### Calculated density of states near the Fermi level, substitution energy and distance to the site's neighbours of point defects in crystals that contain selenium

Calculations with r2SCAN in the unnamed plane-wave code gave the density of states near the Fermi level, substitution energy and distance to the site's neighbours of 11 point defects in crystals that contain selenium. The table below shows the results.

```
crystal        crystal structure                             defect  DOS within 0.4 eV of the Fermi level (states/eV per atom)  substitution energy (eV)  mean distance to neighbours (Å)
MgCu3Se2S2                  P3m1         Bi-doped, cell of 32 atoms                                                       0.58                     2.620                             2.64
NiCu2SnSe4                   I-4         Ga-doped, cell of 32 atoms                                                       0.64                    −0.632                             2.44
Cu3AsSe4                   I-42m          S-doped, cell of 32 atoms                                                       0.34                    −0.177                             2.28
Cu3SbSe4                   I-42m         Ti-doped, cell of 32 atoms                                                       0.41                    −2.733                             2.43
Cu2GeSe2S                   Imm2         Sb-doped, cell of 30 atoms                                                       0.29                     0.310                             2.66
Cd3SeS2                    P-3m1          N-doped, cell of 24 atoms                                                       0.36                     4.112                             2.41
CdCu2SnTe2Se2               Fmm2         Cl-doped, cell of 32 atoms                                                       0.33                    −0.460                             2.68
Ni3Se4                      C2/m         Br-doped, cell of 28 atoms                                                       0.62                     0.164                             2.58
Ag4TeSe5                    I4/m         Cl-doped, cell of 30 atoms                                                       0.43                    −1.022                             2.87
TaSn2Se3S3                     –  Te-doped, sheet, cell of 27 atoms                                                       0.23                     0.785                             2.91
Cd2SnSeS2                   I4mm         Ag-doped, cell of 30 atoms                                                       0.15                     0.079                             2.81
```

The substitution energy ranges from −2.733 eV for Ti-doped Cu3SbSe4 to 4.112 eV for N-doped Cd3SeS2. These crystals show no clear trend in the density of states near the Fermi level with the substitution energy. The table holds 5 crystals that contain sulfur. The mean substitution energy is 1.581 eV for these and −0.810 eV for the rest.